Here we look at 6 films with (110) faces. For each one, the table gives the ionisation energy, electron affinity and band gap as calculated with PBE+D3(BJ) using VASP 6.6.1. One detail to keep in mind is that the crystal structures were relaxed with r2SCAN before these calculations were made.

```
crystal        crystal structure    film  ionisation energy (eV)  electron affinity (eV)  band gap (eV)
Li2SiO3(110)              Cmc2_1   4.6 Å                    6.45                     2.4           4.04
AlP(110)             zinc blende  13.5 Å                    5.68                     4.6           1.11
H4BrN(110)                 P-43m   5.6 Å                    5.67                     1.9           3.78
CuPN2(110)                 I-42d   9.3 Å                    5.52                     4.0           1.51
NaLiSiH6(110)              F-43m   5.0 Å                    4.96                     2.7           2.26
Sr2SeS(110)               P4/mmm  12.4 Å                    4.55                     2.1           2.41
```

It is worth checking whether ionisation energy and band gap are related. For these crystals, no clear link can be seen. Compare AlP(110) and H4BrN(110): their ionisation energy is nearly the same (5.68 eV and 5.67 eV), but their band gap differs clearly (1.11 eV and 3.78 eV). Among these crystals, Li2SiO3(110) has the highest ionisation energy (6.45 eV). The lowest value, 4.55 eV, is found for Sr2SeS(110).